# Calculated formation energy, density and volume per atom of crystals that contain zirconium

The table lists the formation energy, density and volume per atom of 13 crystals that contain zirconium, calculated with PBEsol in VASP 6.6.1. The mean atomic mass follows directly from the composition and is not a calculated quantity.

| crystal | structure | formation energy (eV/atom) | density (g/cm³) | volume per atom (Å³) | mean atomic mass (u) |
|---|---|---|---|---|---|
| ZrNbW2N4 | Pmm2 | -0.9655 | 12.05 | 10.472 | 76 |
| Zr2HfN3 | P6_3/mmc | -1.9335 | 9.58 | 11.645 | 67 |
| ZrSn3O6 | P4/mmm | -1.8970 | 6.57 | 13.743 | 54 |
| CaZrO3 | cubic perovskite | -3.2286 | 4.32 | 13.791 | 36 |
| Ba4Zr2HfTiO12 | I4mm | -3.3993 | 6.82 | 14.005 | 58 |
| ZrTa7Si8 | Pmmm | -0.3348 | 10.50 | 15.638 | 99 |
| ZrZn3 | I4/mmm | -0.2321 | 7.49 | 15.935 | 72 |
| Zr4Al2CN | P-3m1 | -0.9687 | 5.58 | 16.552 | 56 |
| Zr2HfNbSi4 | Pmm2 | -0.5466 | 6.93 | 16.947 | 71 |
| Zr2Nb2ReW | C2/m | -0.1752 | 11.01 | 18.567 | 123 |
| ZrPtSi | half-Heusler | -1.0679 | 9.33 | 18.653 | 105 |
| Zr4GeSb7 | Pm | -0.6429 | 7.84 | 22.752 | 107 |
| Zr2AuSe4 | spinel | -1.0124 | 6.84 | 24.118 | 99 |

The highest density belongs to ZrNbW2N4 and the lowest density to CaZrO3. The density follows the mean atomic mass in most cases: a higher mean atomic mass, a higher density. Zr2AuSe4 has a higher mean atomic mass than Zr2HfN3, 99 u against 67 u, but a lower density, 6.84 g/cm³ against 9.58 g/cm³. This runs against the trend. For Zr2AuSe4, the heavier atoms are more than offset by the larger volume per atom (24.118 Å³ against 11.645 Å³ for Zr2HfN3). As a result Zr2AuSe4 has the lower density. Averaged over the 3 crystals that contain oxygen, the density is 5.90 g/cm³, against 8.71 g/cm³ for the rest.